I calculated the band gaps of 10 crystals that contain arsenic with PBE+D3(BJ) in GPAW, and the results are in the table below. The crystal structures were relaxed beforehand with a different method, PBE. Unlike the other columns, the mean atomic mass was not calculated but taken from the formula.

| crystal | structure | band gap (eV) | mean atomic mass (u) |
|---|---|---|---|
| Al2AsP | R3m | 1.41 | 39.96 |
| Al2SbAs | Pca2_1 | 1.25 | 62.66 |
| AlCuAsBr | I2_12_12_1 | 1.02 | 61.34 |
| BeGeAs2 | I-42d | 0.66 | 57.87 |
| Al3SbAsP | P3m1 | 0.59 | 51.43 |
| AlInAs2 | P-4m2 | 0.42 | 72.91 |
| AlGaSbAs | P3m1 | 0.00 | 73.35 |
| RbCd2AsSe | I-4m2 | 0.00 | 92.84 |
| Hg2AsF | P-6m2 | 0.00 | 123.78 |
| CsHg4As3 | P4/mmm | 0.00 | 145.00 |

Taking the 6 crystals that contain aluminium on their own, their band gap averages 0.78 eV, against 0.17 eV for the rest. There is a general tendency for the mean atomic mass to fall as the band gap rises, though not in every case. Compare Al2SbAs and Al3SbAsP: the band gap is larger for Al2SbAs (1.25 eV, against 0.59 eV), but the mean atomic mass is higher (62.66 u, against 51.43 u).